**Calculated density and lattice parameter a for crystals of space group R32 that contain selenium**

Calculations with MACE-MPA-0 in MACE give the density and lattice parameter a of 7 crystals of space group R32 that contain selenium. The table collects the results. The mean atomic mass depends only on the formula. It is therefore not an outcome of the calculations.

| crystal | density (g/cm³) | a (Å) | mean atomic mass (u) |
|---|---|---|---|
| SrGeSe3 | 4.7 | 7.4716 | 79.43 |
| KLiNb2Se6 | 4.7 | 7.0462 | 70.57 |
| YAlSe3 | 4.7 | 6.8297 | 70.56 |
| NaLiNb2Se6 | 4.7 | 6.9459 | 68.96 |
| Mn6TeSe5 | 5.7 | 6.8111 | 71.01 |
| GaInSe3 | 5.8 | 6.8059 | 84.29 |
| Pd3Se2 | 8.2 | 6.5161 | 95.44 |

At the top of the range lies SrGeSe3, with a lattice parameter a of 7.4716 Å. At the bottom lies Pd3Se2, with 6.5161 Å. The density and the lattice parameter a tend to move in opposite directions. Where the density is higher, the lattice parameter a is mostly smaller.